### Bulk modulus, density, minimum optical phonon frequency and shear modulus of crystals of space group Cmm2

For 11 crystals of space group Cmm2 I give here the bulk modulus, density, minimum optical phonon frequency and shear modulus. The values come from my own calculations with SevenNet-0+D3(BJ), run in SevenNet 0.13.0.

| crystal | bulk modulus (GPa) | density (g/cm³) | min. optical phonon at Γ (cm⁻¹) | shear modulus (GPa) |
|---|---|---|---|---|
| Sc2ZnSe2S2 | 37.85 | 3.49 | 69 | 11.69 |
| Zn2BeCdTe2Se2 | 55.73 | 5.52 | 45 | 15.89 |
| ZnIn2Se2S2 | 38.44 | 4.84 | 53 | 16.79 |
| ZnGa2Se2S2 | 47.87 | 4.58 | 71 | 22.99 |
| ZnAl2Se2S2 | 50.49 | 3.71 | 85 | 24.70 |
| Ba3Ti2SnO9 | 129.68 | 6.29 | 87 | 83.92 |
| Ba3HfTi2O9 | 136.94 | 6.74 | 86 | 87.00 |
| Zr2SiSnO8 | 213.00 | 5.49 | 86 | 93.82 |
| ZrSi2GeO8 | 232.68 | 5.02 | 80 | 121.89 |
| Si2GeSnO8 | 231.18 | 5.55 | 157 | 130.93 |
| HfSi2GeO8 | 251.63 | 6.35 | 92 | 132.42 |

A higher density mostly goes with a higher bulk modulus in this table. The bulk modulus of Ba3Ti2SnO9 is lower than that of ZrSi2GeO8 (129.68 GPa against 232.68 GPa), even though Ba3Ti2SnO9 has the higher density (6.29 g/cm³ against 5.02 g/cm³).